Calculations with PET-OMat-S in UPET 0.3.1 supplied the minimum optical phonon frequency and elastic constant C13 shown here for 10 crystals that contain ruthenium.

<table>
<tr><th>crystal</th><th>structure</th><th>min. optical phonon at Γ (cm⁻¹)</th><th>C13 (GPa)</th></tr>
<tr><td>Ir3Ru4</td><td>R-3m</td><td>64</td><td>138.71</td></tr>
<tr><td>Ru6WMo</td><td>P-6m2</td><td>86</td><td>168.91</td></tr>
<tr><td>Nb3AlRu2</td><td>P4/mmm</td><td>84</td><td>148.13</td></tr>
<tr><td>Co5Ir5Ru2</td><td>P3m1</td><td>32</td><td>137.04</td></tr>
<tr><td>Co3NiRu</td><td>R3m</td><td>84</td><td>95.43</td></tr>
<tr><td>Ga2IrRu</td><td>P4/mmm</td><td>81</td><td>140.26</td></tr>
<tr><td>CoPdRuSi6</td><td>I4mm</td><td>94</td><td>136.24</td></tr>
<tr><td>MnCo2RuGe2</td><td>P-3m1</td><td>153</td><td>125.92</td></tr>
<tr><td>Hf2Nb2RuN5</td><td>R3m</td><td>68</td><td>194.49</td></tr>
<tr><td>Al7Co2Cu3Ru2</td><td>P4mm</td><td>60</td><td>121.97</td></tr>
</table>

In this set, knowing the minimum optical phonon frequency of a crystal says little about its elastic constant C13. At 194.49 GPa, the elastic constant C13 of Hf2Nb2RuN5 is the highest listed. Co3NiRu sits at the other end with 95.43 GPa.